Maximum atomic spin moment and maximum gap near the Fermi level of point defects in crystals that contain phosphorus: calculated values

This table contains 9 point defects in crystals that contain phosphorus. For each, the maximum atomic spin moment and maximum gap near the Fermi level were calculated with PBE0 in VASP 6.6.1. Before these calculations, all structures had been relaxed with r2SCAN.

```
crystal     crystal structure                                               defect  max. spin moment of an atom (μB)  max. gap near the Fermi level (eV)
AlP                      Pa-3                          P vacancy, cell of 31 atoms                              0.06                                 1.2
In5SbAs3P                  Cm           As vacancy (site 2 of 3), cell of 29 atoms                              0.06                                 0.7
Al5InAs5P                  Cm           As vacancy (site 1 of 5), cell of 35 atoms                              0.08                                 1.0
Al4InAs2P3                R3m  P vacancy (next to 3 Al and 1 In), cell of 29 atoms                              0.09                                 0.3
BPO4                      I-4                           Cd-doped, cell of 30 atoms                              0.10                                 6.9
Sr3P4                    Fdd2                           Si-doped, cell of 28 atoms                              0.13                                 1.4
GaAlP2                   P3m1                         Ga vacancy, cell of 35 atoms                              0.28                                 1.4
BaSnP2O8                 C2/m                                               25% Si                              0.67                                 4.1
AlGa4InP6                P3m1                           Fe-doped, cell of 36 atoms                              3.74                                 1.6
```

The maximum gap near the Fermi level ranges from 0.3 eV for the P vacancy in Al4InAs2P3 to 6.9 eV for Cd-doped BPO4. Crystals with a larger maximum atomic spin moment tend to have a larger maximum gap near the Fermi level. The tendency does not hold for the P vacancy in Al4InAs2P3 compared with the P vacancy in AlP. Although the maximum atomic spin moment of the P vacancy in Al4InAs2P3 is larger, at 0.09 μB against 0.06 μB, its maximum gap near the Fermi level of 0.3 eV is smaller than the 1.2 eV of the P vacancy in AlP. Likewise, the Ga vacancy in GaAlP2 has a larger maximum atomic spin moment than Cd-doped BPO4 (0.28 μB against 0.10 μB) and still shows a smaller maximum gap near the Fermi level (1.4 eV against 6.9 eV). Averaged over the 5 crystals that contain aluminium, the maximum gap near the Fermi level is 1.1 eV. For the remaining crystals it is 3.3 eV.